Calculated ionisation energy and minimum direct gap of sheets that contain aluminium

We calculated the ionisation energy and minimum direct gap of 12 sheets that contain aluminium with HSE06@PBE, using GPAW. The results are given in the table. The crystal structures had been relaxed beforehand with PBE+D3(BJ).

| crystal | form | ionisation energy (eV) | minimum direct gap (eV) |
|---|---|---|---|
| AlAuSe2 | 2 layers | 5.2 | 1.21 |
| AlClO | 3 layers | 8.9 | 7.43 |
| Al2SeS | 2 layers | 6.3 | 3.30 |
| Li3AlGa2S6 | single layer | 7.7 | 3.81 |
| AlB3P2N2 | single layer | 5.9 | 3.28 |
| Al2PCl | 2 layers | 6.4 | 2.50 |
| AlAgCl4 | single layer | 7.6 | 4.94 |
| AlHO2 | 3 layers | 7.1 | 6.08 |
| AlCl3 | 2 layers | 8.8 | 6.87 |
| AlBr3 | 3 layers | 7.7 | 4.99 |
| NbAlBr2N2 | single layer | 6.2 | 3.36 |
| AlGaIn2Se6 | single layer | 5.9 | 1.92 |

There is a tendency for the minimum direct gap to increase with the ionisation energy. For Li3AlGa2S6 and AlHO2 the order is not as expected. Li3AlGa2S6 has a higher ionisation energy (7.7 eV against 7.1 eV) and a smaller minimum direct gap (3.81 eV against 6.08 eV). The highest ionisation energy in the table is that of AlClO, 8.9 eV. The lowest is that of AlAuSe2, 5.2 eV. The mean ionisation energy is 5.8 eV over the 3 crystals that contain selenium and 7.4 eV over the remaining ones.